For 10 point defects in crystals that contain aluminium, we calculated the change in volume per atom and maximum gap near the Fermi level with PBE in VASP 6.6.1, and the results are listed in the table.

```
crystal,crystal structure,defect,change in volume (%),max. gap near the Fermi level (eV)
Al5GaP6,C222,"S-doped, cell of 24 atoms",-0.56,1.55
Al2SiO5,Pnnm,"Sn-doped, cell of 32 atoms",7.81,2.72
Al2GaInP4,Pm,"Hg-doped, cell of 32 atoms",-0.25,1.06
AlGa3As2P2,Pm,"8.33% Si, +1.6% biaxial strain in the (001) plane",-0.57,0.85
ScAlO3,R3c,25% Pb,11.67,2.52
Al5GaN6,P31m,"As-doped, cell of 36 atoms",4.77,2.30
Al3In2Sb5,R3m,"Ga-doped, cell of 30 atoms",-1.31,0.35
MgAlGaO4,R3m,"Ge-doped, cell of 28 atoms",2.26,1.42
TaAlO4,Pbcn,6.25% Cl,4.55,3.25
Al3SbAs2,P3m1,16.7% Se,-0.86,0.35
```

- A larger maximum gap near the Fermi level usually goes with a larger change in volume per atom in this table. This is a tendency, and it has exceptions.
- A counterexample is TaAlO4 with 6.25% Cl, which has a larger maximum gap near the Fermi level than ScAlO3 with 25% Pb (3.25 eV against 2.52 eV) and still a change in volume per atom that is smaller (4.55 % against 11.67 %).
- The mean change in volume per atom is 6.57 % for the 4 crystals that contain oxygen and 0.20 % for all the others.
- If we sort the table by change in volume per atom, ScAlO3 with 25% Pb comes out on top with 11.67 % and Ga-doped Al3In2Sb5 at the bottom with -1.31 %.